## Worked example: mean nearest-neighbour distance, minimum direct gap and density of crystals of two elements

Below you will find 10 crystals of two elements, together with their mean nearest-neighbour distance, minimum direct gap and density. These numbers were calculated using VASP and r2SCAN+rVV10. Unlike the other columns, the mean atomic mass is simply worked out from the formula of each crystal.

```
crystal          mean nearest-neighbour distance (Å)  minimum direct gap (eV)  density (g/cm³)  mean atomic mass (u)
ZrO2 (P4_2/nmc)                                 2.08                     4.67            6.086                  41.1
ZnTe (R-3m)                                     2.65                     1.23            5.730                  96.5
TiS2 (R-3m)                                     2.42                     0.63            2.932                  37.3
PbS (P4/nmm)                                    2.84                     1.11            7.670                 119.6
CuBr (P4/nmm)                                   2.50                     1.32            5.571                  71.7
MoO3 (Pnma)                                     1.76                     3.13            4.856                  36.0
Sb2S3 (R-3m)                                    2.71                     0.52            4.642                  67.9
CO2 (Pbcn)                                      1.17                     7.18            1.822                  14.7
CrSi2 (P6_422)                                  2.45                     0.79            5.186                  36.1
Sn3N4 (I-43d)                                   2.06                     0.61            6.686                  58.9
```

Of the crystals in the table, PbS has the highest density, at 7.670 g/cm³, and CO2 has the lowest, at 1.822 g/cm³. In most cases, a crystal whose mean atomic mass is higher also has a higher density. Compared with Sn3N4, ZnTe has the higher mean atomic mass (96.5 u against 58.9 u), yet its density of 5.730 g/cm³ is lower than the 6.686 g/cm³ of Sn3N4. Why is ZnTe less dense than Sn3N4 when its atoms are heavier? Its volume per atom is 28.0 Å³, against 14.6 Å³ for Sn3N4. Density is the mean atomic mass divided by the volume per atom, so the extra room more than makes up for the extra mass. Comparing TiS2 with MoO3 gives another counter-example. Of the two, TiS2 has the higher mean atomic mass, 37.3 u rather than 36.0 u, and yet the density of TiS2, 2.932 g/cm³, is lower than the 4.856 g/cm³ found for MoO3. TiS2 has heavier atoms than MoO3, yet it is the less dense of the two. Its atoms take up more room, at 21.1 Å³ compared with 12.3 Å³, and since density is mean atomic mass over volume per atom, that is enough to account for it.